### Values of volume per atom and minimum direct gap across crystals of three elements

Using VASP at the PBE+rVV10L level, we calculated the volume per atom and minimum direct gap of 10 crystals of three elements. The table summarizes the results.

| crystal | structure | volume per atom (Å³) | minimum direct gap (eV) |
|---|---|---|---|
| SrTiO3 | Amm2 | 12.2 | 2.3 |
| SiCO4 | F-43m | 13.5 | 5.6 |
| SnPbO3 | cubic perovskite | 13.9 | 2.2 |
| Ca3BN3 | P4/mmm | 14.6 | 0.5 |
| W2SeS3 | P3m1 | 18.9 | 1.4 |
| MoSeS | P-6m2 | 19.4 | 0.8 |
| WSeS | P-3m1 | 19.6 | 1.7 |
| Zn2IN | P3m1 | 20.2 | 0.2 |
| PtSnS4 | P3m1 | 21.7 | 1.5 |
| Ga3InTe4 | P3m1 | 32.3 | 0.3 |

Among these crystals, the volume per atom of Ga3InTe4 is largest, at 32.3 Å³. That of SrTiO3 is smallest, at 12.2 Å³. Crystals with a larger volume per atom tend to have a smaller minimum direct gap.

Compared with Ca3BN3, WSeS has a larger volume per atom, 19.6 Å³ against 14.6 Å³, and nevertheless a larger minimum direct gap, 1.7 eV against 0.5 eV. The comparison of PtSnS4 with MoSeS shows the same kind of deviation, as PtSnS4 has a larger volume per atom, 21.7 Å³ compared with 19.4 Å³, and nevertheless a larger minimum direct gap, 1.5 eV compared with 0.8 eV. Averaged over the 3 crystals that contain oxygen, the volume per atom is 13.2 Å³. The remaining crystals average 21.0 Å³.